# Results for crystals of space group I-4: elastic constant C33 and lattice parameter c

The table below lists the elastic constant C33 and lattice parameter c of 10 crystals of space group I-4. All values were calculated with r2SCAN in GPAW 26.7.0.

```
crystal,C33 (GPa),c (Å)
GaAgHg2Te4,55.30,12.83
GaAuHg2Te4,58.24,12.72
In2CdTe4,39.17,12.54
GaCuHg2Te4,60.97,12.43
AlCuHg2Se4,72.42,11.56
In2CdS4,46.71,11.16
Be2SiGeAs4,143.30,10.76
In4SeC2S,112.59,10.75
Li2ZnSiS4,65.46,10.03
Al4SeC2S,170.48,9.75
```

Of all the entries, Al4SeC2S shows the highest elastic constant C33 (170.48 GPa), while In2CdTe4 shows the lowest elastic constant C33 (39.17 GPa). Crystals with a larger lattice parameter c generally have a lower elastic constant C33, although the relation is not strict. One deviation concerns GaAgHg2Te4 and In2CdTe4. The lattice parameter c is larger for GaAgHg2Te4, at 12.83 Å against 12.54 Å, but the elastic constant C33 of GaAgHg2Te4, 55.30 GPa, is higher than that of In2CdTe4, 39.17 GPa. For the crystals GaCuHg2Te4 60.97 GPa, GaAgHg2Te4 55.30 GPa, GaAuHg2Te4 58.24 GPa, related by substitution of one element down a group of the periodic table, the elastic constant C33 follows no monotonic course. A comparison of averages gives a mean elastic constant C33 of 118.50 GPa for the 3 crystals that contain selenium, against 67.02 GPa for all other entries.

Whether each of these crystals can be made is not settled by calculations of this type, and some have so far been described only on paper.